The density and volume per atom of 18 crystals that contain rhodium were calculated with HSE06. The program was the unnamed code. The results are in the table. The mean atomic mass does not come from the calculations. It is found from the formula alone.

```
crystal      structure  mean atomic mass (u)  density (g/cm³)  volume per atom (Å³)
Pt3Rh           P4/mmm                172.04           19.375                 14.74
Pt2Rh           I4/mmm                164.36           18.690                 14.60
Rh2WMo          P4/mmm                121.40           14.048                 14.35
Pd3Rh5W           Imm2                113.07           13.368                 14.05
In2Rh           I4/mcm                110.85            9.129                 20.16
RhIrMo6           Pm-3                108.85           12.031                 15.02
CuRh2           I4/mmm                 89.79           11.319                 13.17
SrRhAs        P6_3/mmc                 88.48            6.357                 23.11
GaRh5P          P4/mmm                 87.89           10.617                 13.75
Al2RhIr        Heusler                 87.27           10.975                 13.20
NbCo2Rh         P4/mmm                 78.42           10.435                 12.48
Zr3Al3PdRh2      P-62m                 74.10            7.157                 17.19
Al2CuRh3        P4/mmm                 71.04            9.074                 13.00
Cu7Rh            Fm-3m                 68.47            9.295                 12.23
Cr3Rh            Pm-3n                 64.72            9.027                 11.91
Al2RhRu         P4/mmm                 64.49            8.182                 13.09
Al6CoRh2Ru3       Cmmm                 60.82            7.864                 12.84
Al4Ni3Rh        P4/mmm                 48.36            6.616                 12.14
```

Crystals with a larger volume per atom mostly have a higher mean atomic mass as well. The trend has exceptions. One is SrRhAs. Its volume per atom is 23.11 Å³, above the 14.60 Å³ of Pt2Rh. But its mean atomic mass, 88.48 u, is lower than the 164.36 u of Pt2Rh.

Another exception is Zr3Al3PdRh2 compared with Pd3Rh5W. Its volume per atom is larger: 17.19 Å³, while Pd3Rh5W has 14.05 Å³. Still, its mean atomic mass of 74.10 u is lower than the 113.07 u of Pd3Rh5W. Pt3Rh and RhIrMo6 are almost alike in volume per atom, with 14.74 Å³ and 15.02 Å³. In mean atomic mass they are clearly apart, with 172.04 u and 108.85 u. SrRhAs has the largest volume per atom in the table, 23.11 Å³. The smallest volume per atom belongs to Cr3Rh, with 11.91 Å³.